### Maximum gap near the Fermi level, change in volume per atom and substitution energy of point defects in crystals that contain oxygen, calculated

Calculated values of maximum gap near the Fermi level, change in volume per atom and substitution energy follow for 9 point defects in crystals that contain oxygen. Method: PBEsol. Program: unnamed code.

<table>
<tr><th>crystal</th><th>crystal structure</th><th>defect</th><th>max. gap near the Fermi level (eV)</th><th>change in volume (%)</th><th>substitution energy (eV)</th></tr>
<tr><td>Cu2O</td><td>Pn-3m</td><td>Na-doped, cell of 24 atoms</td><td>0.6</td><td>2.591</td><td>-1.30</td></tr>
<tr><td>La2ScInO6</td><td>P2_1/c</td><td>Zr-doped, cell of 40 atoms</td><td>3.9</td><td>0.269</td><td>-3.38</td></tr>
<tr><td>LaAlO3</td><td>R-3c</td><td>Ta-doped, cell of 40 atoms</td><td>3.4</td><td>-0.045</td><td>7.33</td></tr>
<tr><td>HfO2</td><td>P4_2/nmc</td><td>Gd-doped, cell of 24 atoms</td><td>3.3</td><td>2.242</td><td>2.42</td></tr>
<tr><td>BaMoO4</td><td>I4_1/a</td><td>Na-doped, cell of 24 atoms</td><td>3.9</td><td>-2.730</td><td>5.82</td></tr>
<tr><td>Mg2ZnCdO4</td><td>P3m1</td><td>P-doped, cell of 32 atoms</td><td>0.6</td><td>3.158</td><td>3.88</td></tr>
<tr><td>ZrO2</td><td>P2_1/c</td><td>Ce-doped, cell of 24 atoms</td><td>2.1</td><td>2.944</td><td>0.81</td></tr>
<tr><td>TiO2</td><td>I4_1/amd</td><td>Pt-doped, cell of 30 atoms</td><td>1.6</td><td>0.865</td><td>8.74</td></tr>
<tr><td>Na2BiSbO4</td><td>C2</td><td>F-doped, cell of 32 atoms</td><td>0.9</td><td>-0.475</td><td>-0.55</td></tr>
</table>

No clear link between the substitution energy and the change in volume per atom appears in these results. The substitution energy ranges from -3.38 eV for Zr-doped La2ScInO6 to 8.74 eV for Pt-doped TiO2.

The defects are neutral. Their energies are for atoms exchanged with the pure elements.